Listed below are 14 point defects in crystals that contain aluminium with their outward shift of the neighbours and defect formation energy, as obtained from PET-OMAD-S calculations in UPET 0.3.1.

| crystal | crystal structure | defect | mean outward shift of neighbours (Å) | defect formation energy (eV) |
|---|---|---|---|---|
| AlIn3PN3 | Pm | N vacancy (site 1 of 3), cell of 31 atoms | 0.2 | 1.66 |
| Zr4Al2CN | P-3m1 | Zr vacancy (next to 3 C), cell of 31 atoms | 0.1 | 5.38 |
| LiAl2Rh | Heusler | Al-on-Rh antisite, cell of 32 atoms | 0.1 | 2.07 |
| Al10WMo | P312 | W-on-Al antisite (site 2 of 5), cell of 36 atoms | 0.0 | 0.85 |
| Al3Ag | Cu3Au type | Ag-on-Al antisite, cell of 32 atoms | 0.0 | -0.53 |
| Ti4AlCdC2 | P-6m2 | Al-on-Cd antisite, cell of 32 atoms | 0.0 | -0.39 |
| Ti4Al7Pt | Pmmm | Al vacancy (site 3 of 5), cell of 23 atoms | 0.0 | 2.41 |
| TiNbAl6 | C2/m | Al vacancy (next to 8 Al, 1 Nb and 3 Ti), cell of 23 atoms | 0.0 | 2.35 |
| Nb3Al5 | Pmmm | Al vacancy (site 2 of 4), cell of 31 atoms | 0.0 | 1.14 |
| Al2Cu | I4/mcm | Cu vacancy, cell of 23 atoms | -0.1 | 0.53 |
| V2AlC | P6_3/mmc | C-on-Al antisite, cell of 32 atoms | -0.1 | 4.10 |
| Al2In2As3P | Fmm2 | As vacancy (site 2 of 2), cell of 39 atoms | -0.1 | 2.68 |
| AlInAsP | R3m | P-on-In antisite, cell of 28 atoms | -0.1 | 1.40 |
| AlIn2Sb3 | I-4m2 | Al vacancy, cell of 29 atoms | -0.4 | 2.16 |

From these values, no systematic dependence of the outward shift of the neighbours on the defect formation energy can be identified. Of all entries, the Zr vacancy in Zr4Al2CN has the highest defect formation energy, at 5.38 eV, and the Ag-on-Al antisite in Al3Ag the lowest, at -0.53 eV. Defects are modelled as neutral. The atoms added or removed are exchanged with the pure elements in the energies given.